The following table gives maximum zone-centre phonon frequency without LO shift, minimum optical phonon frequency and formation energy for 6 crystals that contain tin, as calculated by SIESTA at the PBEsol+D3(BJ) level.

```
crystal    structure  max. phonon at Γ, no LO shift (cm⁻¹)  min. optical phonon at Γ (cm⁻¹)  formation energy (eV/atom)
CdAu2SnS4      I-42m                                 328.0                           -41.76                       -0.24
ZnSnO2        P2_1/m                                 573.2                            64.29                       -1.29
Li2CdSnS4      I-42m                                 449.6                            68.23                       -1.03
CdSnO3           R32                                 620.3                            95.04                       -1.51
ZnSnO3           R32                                 642.6                           119.46                       -1.65
MgSnN2          P3m1                                 659.3                           124.45                       -0.54
```

Minimum optical phonon frequency: maximum 124.45 cm⁻¹ for MgSnN2, minimum -41.76 cm⁻¹ for CdAu2SnS4. Crystals with a higher maximum zone-centre phonon frequency without LO shift tend to have a higher minimum optical phonon frequency. The tendency does not hold for ZnSnO2 compared with Li2CdSnS4. Although ZnSnO2 has the higher maximum zone-centre phonon frequency without LO shift (573.2 cm⁻¹, against 449.6 cm⁻¹ for Li2CdSnS4), its minimum optical phonon frequency of 64.29 cm⁻¹ is lower than the 68.23 cm⁻¹ of Li2CdSnS4. For the 3 entries that contain cadmium, the mean minimum optical phonon frequency is 40.50 cm⁻¹. It is 102.73 cm⁻¹ for all other entries. Where the phonon table shows a negative frequency, the frequency is imaginary, and the structure is not stable in this form.